### Calculated effective hole mass, effective electron mass and minimum direct gap: crystals of space group Pmmm

Below are effective hole mass, effective electron mass and minimum direct gap for 12 crystals of space group Pmmm. The values were computed with PBE, using GPAW. Mean atomic mass: from the formula, not from the calculations.

| crystal | hole mass (mₑ) | mean atomic mass (u) | electron mass (mₑ) | minimum direct gap (eV) |
|---|---|---|---|---|
| TiGeO4 | 1.800 | 30.7 | 0.46 | 1.303 |
| HfSi2GeO8 | 1.807 | 36.3 | 0.39 | 1.618 |
| ZrGeO4 | 2.167 | 38.0 | 0.26 | 0.819 |
| GeSnO4 | 1.616 | 42.6 | 0.16 | 0.406 |
| HfGeO4 | 2.076 | 52.5 | 0.25 | 0.974 |
| Hf4SiGeSn2O16 | 1.750 | 54.5 | 0.35 | 1.909 |
| ZrPb3F10 | 1.885 | 64.5 | 0.47 | 3.423 |
| SnPb3F10 | 1.710 | 66.4 | 1.33 | 2.749 |
| Cs2Sn2Br3Cl3 | 0.078 | 84.9 | 0.13 | 0.610 |
| Cs2SnPbICl5 | 0.150 | 89.6 | 0.25 | 1.194 |
| Cs2Sn2I3Cl3 | 0.057 | 99.0 | 0.09 | 0.319 |
| CsSnI2Cl | 0.392 | 108.2 | 0.78 | 1.801 |

As a tendency, effective electron mass is larger in crystals whose minimum direct gap is larger. The tendency does not hold for Hf4SiGeSn2O16 and TiGeO4. Although the minimum direct gap of Hf4SiGeSn2O16 (1.909 eV) is larger than that of TiGeO4 (1.303 eV), its effective electron mass (0.35 mₑ) is smaller than that of TiGeO4 (0.46 mₑ). The mean effective electron mass is 0.68 mₑ among the 3 crystals that contain lead and 0.32 mₑ among the others.